We calculated the defect formation energy and density of states near the Fermi level of 20 point defects in crystals that contain hafnium with PBE in SIESTA. The table collects the results.

| crystal | crystal structure | defect | defect formation energy (eV) | DOS within 0.4 eV of the Fermi level (states/eV per atom) |
|---|---|---|---|---|
| HfTi2CN2 | I4/mmm | H interstitial, cell of 31 atoms | 1.529 | 0.353 |
| Hf2CN | C2/m | Hf vacancy (site 2 of 3), cell of 23 atoms | 6.132 | 0.298 |
| Hf3TiN4 | I4/mmm | Hf vacancy (site 1 of 2), cell of 31 atoms | 2.357 | 0.311 |
| Hf2Ta3C5 | C2/m | Ta vacancy (site 2 of 2), cell of 29 atoms | 5.462 | 0.235 |
| HfTi3N4 | R-3m | Hf vacancy, cell of 31 atoms | 2.145 | 0.359 |
| Hf5CN4 | R-3m | Hf vacancy (site 3 of 3), cell of 29 atoms | 2.010 | 0.241 |
| HfWN2 | P-6m2 | N vacancy, cell of 35 atoms | 1.355 | 0.307 |
| Hf2S | P6_3/mmc | S vacancy, cell of 23 atoms | 4.293 | 0.476 |
| Hf | fcc | C interstitial, cell of 28 atoms | −2.030 | 1.333 |
| HfIr3 | Cu3Au type | Hf vacancy, cell of 31 atoms | 6.471 | 0.875 |
| Hf2Ge | I4/mcm | Hf-on-Ge antisite, −2% biaxial strain in the (001) plane, cell of 24 atoms | 4.807 | 0.594 |
| HfTi3CN3 | P4/mmm | Hf-on-Ti antisite (next to 6 N), cell of 32 atoms | 0.025 | 0.374 |
| HfTiSi4 | F222 | Si vacancy (next to 3 Hf, 9 Si and 2 Ti), cell of 35 atoms | 2.376 | 0.425 |
| Hf3Ti2NbN6 | Amm2 | Hf vacancy (site 3 of 3), cell of 23 atoms | 3.424 | 0.301 |
| Hf3N2 | R-3m | Hf vacancy (3-fold site), cell of 34 atoms | 1.314 | 0.450 |
| Hf2Ti2CN3 | Pmm2 | Hf vacancy (site 1 of 2), cell of 31 atoms | 4.522 | 0.307 |
| HfBe5 | P6/mmm | Be-on-Hf antisite, cell of 54 atoms | 1.556 | 0.245 |
| HfTiN2 | P4/mmm | Ti-on-Hf antisite, cell of 32 atoms | −0.174 | 0.409 |
| HfTiW4 | F-43m | Ti vacancy, cell of 23 atoms | 6.005 | 0.740 |
| Zr2Hf2NbN5 | R3m | N vacancy (next to 3 Nb and 3 Zr), cell of 39 atoms | 2.691 | 0.339 |

No clear relation between density of states near the Fermi level and defect formation energy appears in these data. The density of states near the Fermi level ranges from 0.235 states/eV per atom for the Ta vacancy in Hf2Ta3C5 to 1.333 states/eV per atom for the C interstitial in Hf.